Volume per atom and density for a set of crystals of four elements

Listed are 13 crystals of four elements together with their volume per atom and density. The values were calculated in Quantum ESPRESSO with PBEsol. The mean atomic mass is included for reference. It is derived from the composition, not calculated.

| crystal | structure | mean atomic mass (u) | volume per atom (Å³) | density (g/cm³) |
|---|---|---|---|---|
| Rb2KScF6 | Fm-3m | 36.9 | 18.2 | 3.36 |
| Li2VMn3O8 | R-3m | 25.5 | 9.5 | 4.47 |
| Mg2MoAs2F | P-6m2 | 52.2 | 18.4 | 4.71 |
| V3Co2RuSi3 | Imm2 | 50.7 | 13.8 | 6.08 |
| GaIn2BN4 | Pm | 45.8 | 11.6 | 6.55 |
| FeNi3Ag2O8 | R-3m | 41.1 | 10.4 | 6.57 |
| BaPd2SbP | P4mm | 100.6 | 22.5 | 7.42 |
| Al6Co2RhRu3 | Cm | 57.2 | 12.6 | 7.55 |
| ZrTaTe2Se2 | P2/m | 114.2 | 25.0 | 7.59 |
| Zr4Nb2CN5 | Pm | 52.7 | 11.5 | 7.64 |
| Ti4IrW3Si8 | Pm | 72.5 | 14.1 | 8.54 |
| TiNbWN3 | P3m1 | 61.1 | 9.9 | 10.24 |
| Hf6AlSiC4 | P-6m2 | 97.8 | 14.6 | 11.11 |

A tendency can be seen for the density to be higher in those crystals whose mean atomic mass is higher. The tendency does not hold for Mg2MoAs2F and FeNi3Ag2O8. With a mean atomic mass of 52.2 u, Mg2MoAs2F exceeds FeNi3Ag2O8 (41.1 u) in this respect, but its density of 4.71 g/cm³ is lower than that of FeNi3Ag2O8, which is 6.57 g/cm³.

Although its atoms are heavier, Mg2MoAs2F is the less dense of the two, because they take up more room: a volume per atom of 18.4 Å³ against 10.4 Å³ for FeNi3Ag2O8. Separating the 3 crystals that contain silicon from the others gives mean density values of 8.58 g/cm³ and 6.61 g/cm³ respectively. At the upper end of the density values stands Hf6AlSiC4, with 11.11 g/cm³. At the lower end stands Rb2KScF6, with 3.36 g/cm³.